## Computed elastic constant C12 and minimum optical phonon frequency across crystals of space group I-4 that contain sulfur

Listed here are 9 crystals of space group I-4 that contain sulfur with their elastic constant C12 and minimum optical phonon frequency, each obtained from a MACE-MPA-0 calculation in MACE 0.3.16.

```
crystal     C12 (GPa)  min. optical phonon at Γ (cm⁻¹)
BPS4              6.4                              115
Li2GaInS4        27.2                              103
AlPS4             1.6                               95
MgZn4S5          48.2                               93
HfWS4            10.9                               68
ZrWS4            15.9                               57
Zr2HfSnS8        80.0                               47
LiCdAgSiS4       42.2                               45
AlGaAg2S4        54.0                               40
```

As a rule, a higher minimum optical phonon frequency goes along with a lower elastic constant C12 in this table. The trend does not hold for Li2GaInS4 and HfWS4. Although Li2GaInS4 has the higher minimum optical phonon frequency (103 cm⁻¹ against 68 cm⁻¹), its elastic constant C12 is higher: 27.2 GPa against 10.9 GPa.

One more exception appears for MgZn4S5 and ZrWS4. Even though MgZn4S5 has the higher minimum optical phonon frequency, 93 cm⁻¹ versus 57 cm⁻¹ for ZrWS4, the elastic constant C12 of MgZn4S5 is higher, with 48.2 GPa versus 15.9 GPa. At 115 cm⁻¹, the minimum optical phonon frequency of BPS4 is the highest in the set, while AlGaAg2S4 comes lowest with 40 cm⁻¹.

From calculations of this kind alone, it cannot be said whether every one of these crystals can be made. Some exist only on paper.